We calculated the ionisation energy and maximum atomic spin moment of 7 single layers with HSEsol, using VASP 6.6.1. The results are shown in the table below. The atomic positions and cell shapes come from an earlier relaxation with PBE.

<table>
<tr><th>crystal</th><th>ionisation energy (eV)</th><th>max. spin moment of an atom (μB)</th></tr>
<tr><td>MnPS3</td><td>6.343</td><td>4.50</td></tr>
<tr><td>MnBiSbTe4</td><td>5.091</td><td>4.46</td></tr>
<tr><td>MnPtSe2S2</td><td>6.040</td><td>3.59</td></tr>
<tr><td>MnPtS4</td><td>6.585</td><td>3.46</td></tr>
<tr><td>CoCl2</td><td>8.148</td><td>2.67</td></tr>
<tr><td>V2WMoO10</td><td>7.672</td><td>1.03</td></tr>
<tr><td>CuF2</td><td>9.925</td><td>0.80</td></tr>
</table>

There is a tendency in the table: where the ionisation energy is higher, the maximum atomic spin moment is usually smaller. It is a tendency, not a strict law, so some crystals may not follow it. One exception is given by MnPS3 and MnBiSbTe4, with values of ionisation energy of 6.343 eV and 5.091 eV and values of maximum atomic spin moment of 4.50 μB and 4.46 μB. Here the crystal with the higher ionisation energy, MnPS3, has the larger maximum atomic spin moment. Taking the mean ionisation energy over the 4 crystals that contain manganese gives 6.015 eV. For the remaining crystals, the mean is 8.582 eV.